None of the values in this table are measured. The volume per atom and formation energy of these 11 crystals that contain silicon come from optB86b-vdW calculations carried out in VASP 6.6.1. Do not confuse the mean atomic mass with the calculated values. It is taken from the formula.

```
crystal    structure  volume per atom (Å³)  mean atomic mass (u)  formation energy (eV/atom)
MoSiGe          I4mm                14.331                  65.6                      -0.293
Si2Sn         I4/mmm                19.587                  58.3                       0.359
MnNi2Si      Heusler                11.313                  50.1                      -0.342
VNi2Si       Heusler                11.430                  49.1                      -0.370
HfTiSi2         Cmmm                15.990                  70.6                      -0.483
SrAl2Si2       P-3m1                22.458                  39.6                      -0.341
Si3Ge7C2          Cm                18.624                  51.4                       0.393
MgSiAsP   I2_12_12_1                22.286                  39.6                      -0.367
BaZnSi      P6_3/mmc                26.469                  76.9                      -0.433
HfW2Si6         C222                14.328                  79.4                      -0.330
MoSi2         P6_222                13.475                  50.7                      -0.446
```

Knowing the formation energy of a crystal here tells you little about its volume per atom. If we sort the table by formation energy, Si3Ge7C2 comes out on top with 0.393 eV/atom and HfTiSi2 at the bottom with -0.483 eV/atom. With -0.370 eV/atom and -0.367 eV/atom, VNi2Si and MgSiAsP are almost equal in formation energy, yet the volume per atom is 11.430 Å³ for VNi2Si and 22.286 Å³ for MgSiAsP.